Using UPET 0.3.1 with PET-OMAD-S, I calculated the lattice parameter a and formation energy of 6 crystals of the Cu3Au type that contain gallium, and these are the values. I list the mean atomic mass for reference. It comes from the formula, not from the calculations.

| crystal | a (Å) | mean atomic mass (u) | formation energy (eV/atom) |
|---|---|---|---|
| GaAu3 | 4.058 | 165.16 | -0.059 |
| GaPt3 | 3.888 | 163.74 | -0.450 |
| Nb3Ga | 4.066 | 87.11 | -0.147 |
| Ga3Rh | 3.879 | 78.02 | -0.218 |
| YGa3 | 4.209 | 74.52 | -0.578 |
| ScGa3 | 4.045 | 63.53 | -0.551 |

Of all entries, YGa3 shows the largest lattice parameter a, at 4.209 Å, while the smallest lattice parameter a belongs to Ga3Rh, at 3.879 Å. I find no clear link between the lattice parameter a and the formation energy in this set. GaAu3 and ScGa3 have nearly the same lattice parameter a (4.058 Å and 4.045 Å) but clearly different formation energies (-0.059 eV/atom and -0.551 eV/atom).